**Data on crystals that contain nitrogen: volume per atom, density and formation energy**

This table gives volume per atom, density and formation energy for 11 crystals that contain nitrogen. They were computed in VASP at the PBEsol level. Unlike the other columns, the mean atomic mass follows directly from each formula.

| crystal | volume per atom (Å³) | density (g/cm³) | formation energy (eV/atom) | mean atomic mass (u) |
|---|---|---|---|---|
| Ca6SbPN2 (P4/mmm) | 21.307 | 3.3 | −1.138 | 42 |
| GaAs2N3 (P3m1) | 15.648 | 4.6 | 0.319 | 44 |
| LaZrNO2 (Imma) | 13.859 | 6.6 | −2.844 | 55 |
| BeInN (P2_1/c) | 13.177 | 5.8 | −0.431 | 46 |
| Re2N3F3 (C2) | 12.623 | 7.8 | −0.844 | 59 |
| Y2Sc4AlN7 (I4mm) | 11.888 | 4.8 | −1.791 | 34 |
| LiTa2SbN4 (I-4m2) | 10.874 | 10.4 | −0.533 | 68 |
| GaB5As3N3 (Cm) | 10.518 | 5.1 | −0.086 | 33 |
| ZrVN2 (Imm2) | 10.365 | 6.8 | −1.333 | 43 |
| ScBN2 (P3m1) | 9.992 | 3.5 | −0.821 | 21 |
| CrW3MoN5 (P3m1) | 9.675 | 13.2 | −0.425 | 77 |

- At 13.2 g/cm³, the density of CrW3MoN5 is the highest in the table. The lowest is that of Ca6SbPN2, at 3.3 g/cm³.
- Across the table, the mean atomic mass tends to be higher in crystals whose density is higher.
- Compare GaB5As3N3 and Ca6SbPN2: the density is 5.1 g/cm³ for GaB5As3N3 and 3.3 g/cm³ for Ca6SbPN2, while the mean atomic mass is 33 u and 42 u. So the crystal with the higher density here has the lower mean atomic mass.
- The lower density of Ca6SbPN2 compared with GaB5As3N3 comes from the room its atoms take up. Its volume per atom is 21.307 Å³ against 10.518 Å³, which more than offsets the heavier atoms of Ca6SbPN2, since density is mass over volume per atom.